## Comparison of lattice parameter a, minimum optical phonon frequency, maximum atomic spin moment and maximum zone-centre phonon frequency without LO shift across crystals of the Cu3Au type

Calculations with PBE in SIESTA 5.4.2 were carried out for 6 crystals of the Cu3Au type, and the resulting lattice parameter a, minimum optical phonon frequency, maximum atomic spin moment and maximum zone-centre phonon frequency without LO shift are tabulated below.

| crystal | a (Å) | min. optical phonon at Γ (cm⁻¹) | max. spin moment of an atom (μB) | max. phonon at Γ, no LO shift (cm⁻¹) |
|---|---|---|---|---|
| Fe3Ag | 3.77 | 176 | 2.71 | 299.4 |
| TiAg3 | 4.18 | 96 | 1.60 | 181.1 |
| Ni3Cu | 3.54 | 169 | 0.52 | 244.7 |
| CrIr3 | 3.82 | 122 | 1.81 | 173.7 |
| Fe3Pd | 3.73 | 161 | 2.78 | 293.3 |
| CoCu3 | 3.61 | 180 | 1.44 | 269.4 |

Of the crystals listed, TiAg3 has the largest lattice parameter a (4.18 Å), while Ni3Cu has the smallest lattice parameter a (3.54 Å). Crystals with a higher minimum optical phonon frequency are generally found to have a smaller lattice parameter a, although the trend is not followed in every case. An exception to this is found in Fe3Ag and Ni3Cu. The minimum optical phonon frequency of Fe3Ag is higher (176 cm⁻¹ against 169 cm⁻¹), yet its lattice parameter a is larger, at 3.77 Å compared with 3.54 Å.